**Calculated substitution energy and change in volume per atom of tungsten-doped crystals**

This table collects substitution energy and change in volume per atom for 8 tungsten-doped crystals, all obtained from PET-OMat-S+D3(BJ) calculations in UPET.

| crystal | crystal structure | defect | substitution energy (eV) | change in volume (%) |
|---|---|---|---|---|
| MoS2 | P6_3/mmc | W-doped, cell of 24 atoms | 0.181 | 0.156 |
| Mo2SeS3 | C2/m | W-doped, cell of 24 atoms | 0.248 | 0.167 |
| Mo4Se3S5 | P3m1 | W-doped, cell of 36 atoms | 0.293 | 0.102 |
| Mo4Se7S | P3m1 | W-doped, cell of 36 atoms | 0.386 | 0.063 |
| MoSe2 | P6_3/mmc | W-doped, cell of 24 atoms | 0.387 | 0.120 |
| Zr4Ru2N | Fd-3m | W-doped, cell of 28 atoms | 0.640 | -0.943 |
| GaSe | P-6m2 | W-doped, cell of 32 atoms | 3.754 | -0.118 |
| CdTe | zinc blende | W-doped, cell of 32 atoms | 4.204 | -0.632 |

The extremes of change in volume per atom are 0.167 % for W-doped Mo2SeS3 and -0.943 % for W-doped Zr4Ru2N. Sorting by substitution energy shows a tendency: a higher substitution energy is usually paired with a smaller change in volume per atom.

The tendency does not hold for W-doped Mo2SeS3 and W-doped MoS2. Although W-doped Mo2SeS3 has the higher substitution energy, 0.248 eV against 0.181 eV, its change in volume per atom of 0.167 % is larger than the 0.156 % of W-doped MoS2. Averaged over the 5 crystals that contain molybdenum, the change in volume per atom is 0.122 %. Over the remaining crystals it is -0.564 %.